For 11 point defects in crystals that contain strontium, the maximum gap near the Fermi level and maximum atomic spin moment given below were obtained from r2SCAN calculations performed in VASP. The crystal structures had been relaxed beforehand with PBEsol.

```json
[
  {"crystal": "Ba2SrTi3O9", "crystal structure": "P4mm", "defect": "Ba vacancy (site 2 of 2), cell of 29 atoms", "max. gap near the Fermi level (eV)": 2.0, "max. spin moment of an atom (μB)": 0.2},
  {"crystal": "Sr2BBrN2", "crystal structure": "R-3m", "defect": "S-doped, cell of 24 atoms", "max. gap near the Fermi level (eV)": 3.0, "max. spin moment of an atom (μB)": 0.2},
  {"crystal": "SrTiO3", "crystal structure": "cubic perovskite", "defect": "25% Gd", "max. gap near the Fermi level (eV)": 2.7, "max. spin moment of an atom (μB)": 6.6},
  {"crystal": "SrCdF4", "crystal structure": "R-3m", "defect": "Ag-doped, cell of 24 atoms", "max. gap near the Fermi level (eV)": 2.8, "max. spin moment of an atom (μB)": 0.6},
  {"crystal": "SrBi2O6", "crystal structure": "P-31m", "defect": "Bi vacancy, cell of 26 atoms", "max. gap near the Fermi level (eV)": 0.6, "max. spin moment of an atom (μB)": 0.5},
  {"crystal": "Sr2NiMoO6", "crystal structure": "I4/m", "defect": "Cu-doped, cell of 40 atoms", "max. gap near the Fermi level (eV)": 0.3, "max. spin moment of an atom (μB)": 1.7},
  {"crystal": "SrF2", "crystal structure": "I4/mmm", "defect": "La-doped, −2.25% biaxial strain in the (001) plane, cell of 24 atoms", "max. gap near the Fermi level (eV)": 7.5, "max. spin moment of an atom (μB)": 0.3},
  {"crystal": "SrCaF4", "crystal structure": "R-3m", "defect": "In-doped, −1.5% biaxial strain in the (0001) plane, cell of 24 atoms", "max. gap near the Fermi level (eV)": 4.3, "max. spin moment of an atom (μB)": 0.5},
  {"crystal": "BaSrNiMoO6", "crystal structure": "F-43m", "defect": "Al-doped, cell of 40 atoms", "max. gap near the Fermi level (eV)": 1.7, "max. spin moment of an atom (μB)": 1.7},
  {"crystal": "Sr2GeO4", "crystal structure": "Ama2", "defect": "F-doped, cell of 42 atoms", "max. gap near the Fermi level (eV)": 1.6, "max. spin moment of an atom (μB)": 0.2},
  {"crystal": "SrLi4Se2I2", "crystal structure": "P4/mmm", "defect": "I vacancy (8-fold site), cell of 35 atoms", "max. gap near the Fermi level (eV)": 1.8, "max. spin moment of an atom (μB)": 0.0}
]
```

Among the entries, the largest maximum atomic spin moment belongs to SrTiO3 with 25% Gd, at 6.6 μB, and the smallest to the I vacancy in SrLi4Se2I2, at 0.0 μB. The table reveals no consistent connection between maximum gap near the Fermi level and maximum atomic spin moment.